# Calculated effective electron mass and mean nearest-neighbour distance of crystals of three elements

Using VASP with LDA, we computed the effective electron mass and mean nearest-neighbour distance for a set of 11 crystals of three elements, listed in the table that follows.

| crystal | structure | electron mass (mₑ) | mean nearest-neighbour distance (Å) |
|---|---|---|---|
| Cs5SeCl3 | P-62m | 0.5 | 3.28 |
| LaAgI4 | Pmc2_1 | 0.9 | 2.89 |
| RbCaCl3 | cubic perovskite | 0.4 | 2.83 |
| K2SeBr6 | Fm-3m | 0.3 | 2.77 |
| Mg4TeSe3 | Cm | 0.2 | 2.57 |
| AlInP2 | P3m1 | 0.3 | 2.40 |
| Ga2AsP | R3m | 0.1 | 2.37 |
| ZrHfO4 | Pc | 1.3 | 2.06 |
| MoTeO6 | P4/mmm | 0.2 | 1.88 |
| GaPO4 | C222_1 | 0.5 | 1.58 |
| Li2CN2 | I4/mmm | 0.7 | 1.54 |

Across this set, knowing the mean nearest-neighbour distance of a crystal says little about its effective electron mass. The largest effective electron mass belongs to ZrHfO4 and the smallest effective electron mass to Ga2AsP, with 1.3 mₑ and 0.1 mₑ respectively.